**Shear modulus and minimum optical phonon frequency of crystals of space group P-4m2**

This section looks at 13 crystals of space group P-4m2. For each of them, the shear modulus and minimum optical phonon frequency were calculated with PBEsol, using VASP.

| crystal | shear modulus (GPa) | min. optical phonon at Γ (cm⁻¹) |
|---|---|---|
| HfSiC2 | 37.86 | 211 |
| Mg4Te3Se | 12.26 | 42 |
| CsRbMgSe2 | 9.64 | 46 |
| Zr2AlSb3 | 69.42 | 87 |
| Al3CuP2Se2 | 35.49 | 58 |
| HfTaC2 | 69.30 | 126 |
| Al3CuAs2S2 | 36.17 | 66 |
| LiIn3P2Te2 | 16.34 | 35 |
| InAuSb2 | 6.31 | 34 |
| Na2MgZnAs2 | 23.36 | 99 |
| InBN2 | 113.61 | 243 |
| Co2IN | 12.34 | 71 |
| Si7C | 65.88 | 104 |

Among these crystals, the shear modulus is highest for InBN2 (113.61 GPa) and lowest for InAuSb2 (6.31 GPa). The minimum optical phonon frequency and the shear modulus seem to follow each other: in most cases, a crystal with a higher minimum optical phonon frequency also has a higher shear modulus. HfSiC2 departs from this tendency: its minimum optical phonon frequency is higher than that of Zr2AlSb3 (211 cm⁻¹ against 87 cm⁻¹), yet its shear modulus is lower (37.86 GPa against 69.42 GPa). If the table is split, the 3 crystals that contain magnesium give a mean shear modulus of 15.09 GPa, and the remaining crystals give 46.27 GPa.